# Single layers: electron affinity, ionisation energy and minimum direct gap

For 8 single layers we calculated the electron affinity, ionisation energy and minimum direct gap with WC, using Quantum ESPRESSO 7.5, and collected the results in the table below. The structures used here are not relaxed with the same method. They were relaxed earlier with PBE.

```
crystal,electron affinity (eV),ionisation energy (eV),minimum direct gap (eV)
PtTe2,4.08,4.827,1.026
BiSbTe2Se,4.59,5.239,1.016
GeTe,3.48,4.307,0.892
SbAsTe2Se,4.34,4.996,0.882
ScSbTe2Se,4.70,5.203,0.861
Bi3SbTe3Se3,4.95,5.401,0.799
Bi3AsTe3Se3,4.85,5.432,0.796
Sc4Te3Se3,4.87,5.527,0.658
```

- As a rule, the minimum direct gap is smaller where the electron affinity is larger. This is a tendency, not a strict law.
- Compare PtTe2 with GeTe. Although PtTe2 has the larger electron affinity (4.08 eV, against 3.48 eV), its minimum direct gap of 1.026 eV is larger than the 0.892 eV of GeTe.
- Of the crystals listed, PtTe2 has the largest minimum direct gap (1.026 eV) and Sc4Te3Se3 the smallest (0.658 eV).